Below are density and volume per atom of 7 crystals of space group P4/mmm that contain oxygen. The values come from PBE calculations run in VASP. Atomic masses were taken from the formulas. They are not calculation output. Not all of these crystals are known to be makeable. Some are purely hypothetical, and these calculations cannot tell which can be made.

```
crystal	density (g/cm³)	volume per atom (Å³)	mean atomic mass (u)
Ca2VRhO6	4.75	11.537	33.00
Ca2ScBiO6	5.05	14.152	43.01
Sr2ScBiO6	5.95	14.660	52.52
Ba2ScBiO6	6.70	15.485	62.46
Ba2RuSnO6	6.96	14.079	59.04
LuAlBi2O6	9.08	13.097	71.59
Hf3NbO8	9.72	10.765	63.03
```

The table shows a tendency for density to follow mean atomic mass. Crystals with a higher mean atomic mass mostly have a higher density. The tendency does not hold for Ba2ScBiO6 and Ba2RuSnO6. Despite a higher mean atomic mass (62.46 u against 59.04 u), Ba2ScBiO6 has a lower density, 6.70 g/cm³ against 6.96 g/cm³. Despite heavier atoms, Ba2ScBiO6 is less dense than Ba2RuSnO6. Its atoms take up more room, 15.485 Å³ per atom against 14.079 Å³. With density equal to mean atomic mass over volume per atom, that explains the difference. Down the group, density rises at each step: Ca2ScBiO6 5.05 g/cm³, Sr2ScBiO6 5.95 g/cm³, Ba2ScBiO6 6.70 g/cm³. At the top of the density range is Hf3NbO8 with 9.72 g/cm³. At the bottom is Ca2VRhO6 with 4.75 g/cm³. With mean atomic mass of 62.46 u and 63.03 u, Ba2ScBiO6 and Hf3NbO8 are near twins in that respect. In density they differ: 6.70 g/cm³ and 9.72 g/cm³.